In the following table I have gathered the mean nearest-neighbour distance and formation energy of 11 crystals that contain indium, which were obtained from PBEsol+D3(BJ) calculations carried out in SIESTA 5.4.2. While the other values come from the calculations, the mean atomic mass is fixed by the formula of each crystal.

| crystal | mean nearest-neighbour distance (Å) | formation energy (eV/atom) | mean atomic mass (u) |
|---|---|---|---|
| In2Si2O7 (C2/m) | 1.728 | -2.3853 | 36 |
| Ca2In2O5 (Ima2) | 2.125 | -2.3421 | 43 |
| MgIn2S4 (spinel) | 2.500 | -0.9830 | 55 |
| Ga2InN3 (Imm2) | 1.976 | -0.5822 | 49 |
| In2PBr (Pmn2_1) | 2.638 | -0.3255 | 85 |
| Ga2InP3 (Imm2) | 2.377 | -0.2742 | 58 |
| Ga2InAs3 (Imm2) | 2.472 | -0.2362 | 80 |
| AlIn5As6 (P3m1) | 2.577 | -0.1742 | 88 |
| In3As2P (Imm2) | 2.569 | -0.1511 | 88 |
| AlIn2SbAs2 (Imm2) | 2.588 | -0.1289 | 88 |
| Ga2InSb3 (Imm2) | 2.659 | -0.0429 | 103 |

The mean nearest-neighbour distance ranges from 1.728 Å for In2Si2O7, which has the smallest mean nearest-neighbour distance, up to 2.659 Å for Ga2InSb3, which has the largest mean nearest-neighbour distance. The mean atomic mass and the mean nearest-neighbour distance appear to be linked, since a higher mean atomic mass generally comes with a larger mean nearest-neighbour distance in this set. An example that breaks the trend is AlIn5As6, whose mean atomic mass of 88 u is higher than the 85 u of In2PBr, but whose mean nearest-neighbour distance of 2.577 Å is smaller than the 2.638 Å of In2PBr.